In this example, FLEUR and PW91 were used to calculate the band gaps for 8 crystals that contain scandium, and the results are collected in the table below. For the geometry, the structures were taken as relaxed earlier with PBE. Keep in mind that the mean atomic mass needs no calculation of this kind, since the formula already fixes it.

| crystal | structure | mean atomic mass (u) | band gap (eV) |
|---|---|---|---|
| ScBiTeO2 | I4mm | 83 | 0.6 |
| Sc2AlAg5 | R-3m | 82 | 0.0 |
| Li2ScTaRh4 | R-3m | 81 | 0.0 |
| ScZnAlPd | F-43m | 61 | 0.0 |
| YSc2AlN4 | R3m | 33 | 0.3 |
| Sc3GaN4 | P-43m | 33 | 1.9 |
| Sc7AlN8 | P2/m | 28 | 0.1 |
| LiScCoH5 | P4/nmm | 14 | 0.2 |

A first guess might be that mean atomic mass and band gap go together, but in this table they show no clear relation.

Band gaps calculated with PW91 are usually smaller than measured ones.